The table below covers 6 crystals of space group P4/mmm that contain nitrogen. The density of states near the Fermi level and maximum atomic spin moment in it were calculated with LDA, using FLEUR MaX-R8.1. Just so it's clear, the relaxation of the structures was done earlier, with PBE. The mean atomic mass is set by the formula alone, and the calculations don't enter into it.

```
crystal    mean atomic mass (u)  DOS within 0.2 eV of the Fermi level (states/eV per atom)  max. spin moment of an atom (μB)
VRuN2                      45.0                                                       0.98                             0.237
VMoN2                      43.7                                                       0.87                             0.000
Cu6PdRuN2                  61.7                                                       0.57                             1.136
VCrN2                      32.7                                                       0.78                             1.849
HfVN2                      64.4                                                       0.80                             0.297
VWN2                       65.7                                                       0.82                             0.000
```

A crystal with a larger maximum atomic spin moment here usually has a lower density of states near the Fermi level, though it isn't a strict rule. Against the trend, VRuN2 has a larger maximum atomic spin moment than VWN2, 0.237 μB against 0.000 μB, and a density of states near the Fermi level that is higher, 0.98 states/eV per atom against 0.82 states/eV per atom.